# Point defects in crystals that contain carbon: outward shift of the neighbours and maximum gap near the Fermi level

I calculated the outward shift of the neighbours and maximum gap near the Fermi level of 10 point defects in crystals that contain carbon with r2SCAN, using VASP 6.6.1, and put the results in the table below.

```json
[
  {"crystal": "SiC", "crystal structure": "P3m1", "defect": "Si vacancy (site 1 of 5), cell of 39 atoms", "mean outward shift of neighbours (Å)": 0.265, "max. gap near the Fermi level (eV)": 0.7},
  {"crystal": "GeC7", "crystal structure": "P-43m", "defect": "Ge-on-C antisite (next to 3 C and 1 Ge), cell of 64 atoms", "mean outward shift of neighbours (Å)": 0.237, "max. gap near the Fermi level (eV)": 1.9},
  {"crystal": "Si5PbC6", "crystal structure": "Pm", "defect": "Si-on-C antisite (site 3 of 6), cell of 24 atoms", "mean outward shift of neighbours (Å)": 0.212, "max. gap near the Fermi level (eV)": 0.4},
  {"crystal": "MgCO3", "crystal structure": "R-3c", "defect": "Mg vacancy, cell of 39 atoms", "mean outward shift of neighbours (Å)": 0.124, "max. gap near the Fermi level (eV)": 5.6},
  {"crystal": "Al2CO", "crystal structure": "P-6m2", "defect": "Al vacancy (next to 3 C and 2 O), cell of 31 atoms", "mean outward shift of neighbours (Å)": 0.107, "max. gap near the Fermi level (eV)": 1.0},
  {"crystal": "HfTi2Si3C6", "crystal structure": "P31m", "defect": "Hf-on-Ti antisite, cell of 36 atoms", "mean outward shift of neighbours (Å)": 0.090, "max. gap near the Fermi level (eV)": 1.3},
  {"crystal": "SiGe3C4", "crystal structure": "Cm", "defect": "C vacancy (site 4 of 4), cell of 31 atoms", "mean outward shift of neighbours (Å)": 0.009, "max. gap near the Fermi level (eV)": 0.2},
  {"crystal": "Si8Ge7C", "crystal structure": "C2", "defect": "Si-on-Ge antisite (site 2 of 4), cell of 32 atoms", "mean outward shift of neighbours (Å)": -0.036, "max. gap near the Fermi level (eV)": 0.6},
  {"crystal": "HfSiC2", "crystal structure": "P3m1", "defect": "C vacancy (site 4 of 6), cell of 35 atoms", "mean outward shift of neighbours (Å)": -0.068, "max. gap near the Fermi level (eV)": 0.7},
  {"crystal": "Si4SnC5", "crystal structure": "I-4", "defect": "C-on-Si antisite, cell of 40 atoms", "mean outward shift of neighbours (Å)": -0.207, "max. gap near the Fermi level (eV)": 2.0}
]
```

The maximum gap near the Fermi level tells you little about the outward shift of the neighbours in this table. I don't see a consistent pattern.